# Table of band gaps: crystals of space group P6_3/mmc

Using GPAW at the PBEsol level, I obtained the band gaps of 8 crystals of space group P6_3/mmc, as listed below. The geometries come from a prior relaxation with r2SCAN. I obtained the mean atomic mass from the formula of each crystal, not from the calculations.

| crystal | mean atomic mass (u) | band gap (eV) |
|---|---|---|
| CuSe | 71.26 | 0.00 |
| Ge | 72.63 | 0.00 |
| Mn3Ge | 59.36 | 0.00 |
| K3P | 37.07 | 0.24 |
| Si | 28.09 | 0.42 |
| AlAgO2 | 41.71 | 1.48 |
| YGaO3 | 41.33 | 2.53 |
| C | 12.01 | 3.24 |

The mean atomic mass and the band gap tend to move in opposite directions: where the mean atomic mass is higher, the band gap is mostly smaller. Not every pair follows this. For AlAgO2 the mean atomic mass is 41.71 u and for K3P it is 37.07 u, so AlAgO2 has the higher mean atomic mass, yet the band gap of AlAgO2, 1.48 eV, is larger than that of K3P, 0.24 eV.

With PBEsol, calculated band gaps usually come out smaller than measured values.